Calculations with PBE in VASP supply the maximum atomic spin moment, volume per atom and formation energy of the 9 crystals that contain cobalt shown below. The column of mean atomic mass is derived from the chemical formulae rather than from the calculations.

| crystal | structure | max. spin moment of an atom (μB) | volume per atom (Å³) | mean atomic mass (u) | formation energy (eV/atom) |
|---|---|---|---|---|---|
| MnCoB2 | Pmn2_1 | 1.78 | 8.04 | 33.9 | -0.424 |
| Sc3Co2Si3 | Cmcm | 0.00 | 15.65 | 42.1 | -0.833 |
| Fe3Co8Si5 | Pm-3m | 2.85 | 11.04 | 48.7 | -0.375 |
| Co21Mo2B6 | Fm-3m | 1.62 | 9.81 | 51.5 | -0.216 |
| Fe4Co | R-3m | 2.58 | 11.55 | 56.5 | -0.033 |
| Co2Cu | P4/mmm | 1.77 | 13.73 | 60.5 | 0.764 |
| YFe8CoGe2 | I4_1/amd | 2.19 | 13.39 | 61.7 | -0.116 |
| Y6GaCo2 | Immm | 0.00 | 24.40 | 80.1 | -0.293 |
| Co6Pd14Sb7 | R-3 | 1.20 | 16.00 | 99.8 | -0.183 |

Taken as a whole, the table shows a smaller volume per atom for crystals whose maximum atomic spin moment is larger. The tendency does not hold for YFe8CoGe2 and Co21Mo2B6. With a maximum atomic spin moment of 2.19 μB, YFe8CoGe2 lies above Co21Mo2B6 at 1.62 μB, yet the volume per atom of YFe8CoGe2 is larger, with 13.39 Å³ against 9.81 Å³. Another departure concerns Fe3Co8Si5 and MnCoB2. Although Fe3Co8Si5 possesses the larger maximum atomic spin moment of the two, 2.85 μB as opposed to 1.78 μB, its volume per atom of 11.04 Å³ is larger than that of MnCoB2, which is 8.04 Å³. Of the crystals listed, 3 contain iron. Their mean maximum atomic spin moment is 2.54 μB, compared with 1.06 μB for the others.